The density and volume per atom given here for 6 crystals with the zinc-blende structure that contain selenium were calculated, with SevenNet-0 as the method and SevenNet 0.13.0 as the code. Unlike the other columns, the mean atomic mass is simply worked out from the formula.

| crystal | mean atomic mass (u) | density (g/cm³) | volume per atom (Å³) |
|---|---|---|---|
| HgSe | 139.78 | 7.520 | 30.9 |
| TeSe | 103.29 | 4.529 | 37.9 |
| CdSe | 95.69 | 5.303 | 30.0 |
| ZnSe | 72.18 | 5.068 | 23.6 |
| CuSe | 71.26 | 5.675 | 20.8 |
| MgSe | 51.64 | 3.178 | 27.0 |

Of all entries, TeSe has the largest volume per atom (37.9 Å³), while CuSe has the smallest (20.8 Å³). As a rule, the volume per atom tends to be larger where the mean atomic mass is higher. Against the tendency, the volume per atom of HgSe is smaller than that of TeSe (30.9 Å³ against 37.9 Å³), even though HgSe has the higher mean atomic mass (139.78 u against 103.29 u). Down one group (ZnSe 23.6 Å³, CdSe 30.0 Å³, HgSe 30.9 Å³), the volume per atom increases without exception.